Crystals of space group R3m that contain chlorine: band gaps

The band gaps of 10 crystals of space group R3m that contain chlorine were computed at the HSE06@PBE level with GPAW 26.7.0. The table below collects the results. All structures used here had been relaxed beforehand with PBE. The mean atomic mass followed from the formula and was not part of the calculated results.

```
crystal    mean atomic mass (u)  band gap (eV)
CsRbICl                      95            4.7
CsKICl                       84            4.7
CsNaICl                      80            4.4
SrCaBr3Cl                    67            5.4
SrCaNCl                      44            3.4
CsClO3                       43            7.0
LiYNCl                       36            4.8
NaLiBrCl                     36            5.6
RbClO3                       34            7.0
KClO3                        25            6.9
```

Averaged over the 3 crystals that contain oxygen, the band gap was 7.0 eV. For the remaining crystals the mean was 4.7 eV. Band gap and mean atomic mass tended to move in opposite directions: where the band gap was larger, the mean atomic mass was mostly lower. CsRbICl and SrCaNCl did not follow this tendency. CsRbICl had the larger band gap of the two (4.7 eV against 3.4 eV), but its mean atomic mass of 95 u was higher than the 44 u of SrCaNCl.